For 9 crystals of space group I-42d the calculated transverse speed of sound, elastic constant C44 and density are given below. The calculations used PBEsol and were run in the unnamed plane-wave code. The mean atomic mass needs no calculation, since it follows from the formula of each crystal.

```
crystal  transverse speed of sound (km/s)  C44 (GPa)  density (g/cm³)  mean atomic mass (u)
Mg2ZrO4                              2.76         44             3.57                    29
CuInS2                               2.35         39             4.85                    61
Ga2SbP                               2.83         52             5.08                    73
ZnPbP2                               2.40         45             5.91                    84
In2AsP                               2.37         39             5.21                    84
Hg2SeS                               1.38         23             7.87                   128
In2BiAs                              1.72         26             6.53                   128
AlGaBi2                              1.79         28             6.70                   129
TlCuTe2                              1.55         23             7.09                   131
```

- Averaged over the 3 crystals that contain phosphorus, the elastic constant C44 is 45 GPa. For the rest it is 30 GPa.
- Broadly, a higher transverse speed of sound comes with a higher elastic constant C44 in this table, although the pattern is not strict.
- Compare Mg2ZrO4 and ZnPbP2: transverse speed of sound 2.76 km/s and 2.40 km/s, elastic constant C44 44 GPa and 45 GPa. Here the crystal with the higher transverse speed of sound has the lower elastic constant C44, against the trend.